On the mean nearest-neighbour distance, formation energy, lattice parameter c and density of states near the Fermi level of crystals of space group Cm that contain molybdenum

Here I collect 6 crystals of space group Cm that contain molybdenum together with their mean nearest-neighbour distance, formation energy, lattice parameter c and density of states near the Fermi level. All values come from my own PBEsol calculations in CP2K.

| crystal | mean nearest-neighbour distance (Å) | formation energy (eV/atom) | c (Å) | DOS within 0.2 eV of the Fermi level (states/eV per atom) |
|---|---|---|---|---|
| Ru5Mo | 2.6473 | -0.02 | 6.3961 | 0.841 |
| Rh5Mo | 2.6633 | -0.11 | 6.3966 | 1.089 |
| Pt5Mo | 2.7282 | -0.16 | 6.5690 | 1.022 |
| Ru2MoSi4Ge2 | 2.4894 | -0.34 | 6.7366 | 0.372 |
| W2MoSi4Ge2 | 2.6049 | -0.32 | 7.9867 | 0.132 |
| Nb2MoSi4Ge2 | 2.6628 | -0.46 | 8.2231 | 0.304 |

At one end of the range in lattice parameter c stands Nb2MoSi4Ge2 with 8.2231 Å, at the other Ru5Mo with 6.3961 Å. If I compare two crystals from the table, the one with the higher formation energy more often than not has the smaller lattice parameter c. I would point to W2MoSi4Ge2 and Ru2MoSi4Ge2 as a case that goes against this. Although W2MoSi4Ge2 has the higher formation energy (-0.32 eV/atom, compared with -0.34 eV/atom), its lattice parameter c (7.9867 Å) is larger than that of Ru2MoSi4Ge2 (6.7366 Å). The 3 crystals that contain germanium have a mean lattice parameter c of 7.6488 Å, the others one of 6.4539 Å.